The table below lists the density of states near the Fermi level and maximum atomic spin moment of 9 point defects in crystals that contain iron, as calculated with PBEsol in GPAW 26.7.0.

| crystal | crystal structure | defect | DOS within 0.4 eV of the Fermi level (states/eV per atom) | max. spin moment of an atom (μB) |
|---|---|---|---|---|
| TaFe2 | cubic Laves | Fe-on-Ta antisite, cell of 24 atoms | 1.23 | 2.337 |
| Fe3Ni | Fm-3m | Ni vacancy, cell of 31 atoms | 1.10 | 2.688 |
| FeNi | P4/mmm | 25% Cu | 0.82 | 2.527 |
| FeCo | P4/mmm | Fe-on-Co antisite, −3.6% biaxial strain in the (001) plane, cell of 32 atoms | 0.80 | 2.659 |
| Li3Fe3TeO8 | R-3m | 12.5% P | 0.38 | 2.736 |
| Ga2Fe6C | P4/mmm | 12.5% Zn | 0.81 | 2.228 |
| Fe2PtRu | P4/mmm | Ag-doped, cell of 32 atoms | 1.00 | 2.536 |
| LiFeAs | P4/nmm | Li vacancy, cell of 23 atoms | 0.64 | 0.910 |
| Fe6Co5Ni | Pmmm | 16.7% Cu | 0.77 | 2.733 |

No consistent relation between the maximum atomic spin moment and the density of states near the Fermi level can be seen in these data. A similar maximum atomic spin moment does not imply a similar density of states near the Fermi level: the Ni vacancy in Fe3Ni and Li3Fe3TeO8 with 12.5% P, at 2.688 μB and 2.736 μB, have density of states near the Fermi level values of 1.10 states/eV per atom and 0.38 states/eV per atom. The maximum atomic spin moment ranges from 0.910 μB for the Li vacancy in LiFeAs to 2.736 μB for Li3Fe3TeO8 with 12.5% P.